### Surface energy and mean nearest-neighbour distance of films that contain germanium

These are calculated values, not measured ones: surface energy and mean nearest-neighbour distance for 8 films that contain germanium, computed with SevenNet-0 using SevenNet 0.13.0.

| crystal | crystal structure | film | surface energy (J/m²) | mean nearest-neighbour distance (Å) |
|---|---|---|---|---|
| Y2Al2SiGe(010) | Amm2 | 4.0 Å | 1.064 | 2.68 |
| MgMnGe(001) | P4/nmm | 19.3 Å | 0.304 | 2.59 |
| PdRuGe2(100) | P2_1 | 14.5 Å | 0.676 | 2.50 |
| LaFeGe3(100) | I4mm | 8.6 Å | 0.853 | 2.48 |
| RuGe(001) | P2_13 | 7.3 Å | 1.178 | 2.47 |
| NiRuSiGe(001) | P2_1 | 14.1 Å | 1.057 | 2.38 |
| FeSiGe(010) | Ima2 | 8.5 Å | 1.017 | 2.35 |
| Si2GeC(11-20) | P3m1 | 8.6 Å | 0.515 | 2.00 |

The surface energy does not follow the mean nearest-neighbour distance in any clear way across these crystals. The extremes of the mean nearest-neighbour distance are Y2Al2SiGe(010) at 2.68 Å and Si2GeC(11-20) at 2.00 Å.